**The calculated mean nearest-neighbour distance, elastic constant C12 and elastic constant C13 of a set of crystals of space group P4/mmm**

Here are 9 crystals of space group P4/mmm, each with its mean nearest-neighbour distance, elastic constant C12 and elastic constant C13 as calculated using MACE-MPA-0 in MACE 0.3.16.

| crystal | mean nearest-neighbour distance (Å) | C12 (GPa) | C13 (GPa) |
|---|---|---|---|
| FeSn2 | 2.7532 | 39.54 | 16 |
| Li6IClO2 | 2.1672 | 35.98 | 29 |
| La2Ti2SO5 | 2.1877 | 141.18 | 79 |
| InAu6Sn | 2.9958 | 96.35 | 96 |
| FeGe2 | 2.4684 | 92.57 | 99 |
| Sr2TiCrO6 | 2.1185 | 104.03 | 103 |
| LaScAl2O6 | 1.9987 | 145.91 | 124 |
| Nb2PtRu | 2.7962 | 122.59 | 163 |
| MnCo2Ni2W5 | 2.5631 | 328.45 | 202 |

MnCo2Ni2W5 has the highest elastic constant C12 in the table, 328.45 GPa, and Li6IClO2 the lowest elastic constant C12, 35.98 GPa. The elastic constant C13 and the elastic constant C12 move together for most of these crystals, a higher elastic constant C13 generally coming with a higher elastic constant C12. The trend is not without exceptions. The elastic constant C13 of FeGe2 is higher than that of La2Ti2SO5, 99 GPa compared with 79 GPa, but the elastic constant C12 of FeGe2 is lower: 92.57 GPa against 141.18 GPa.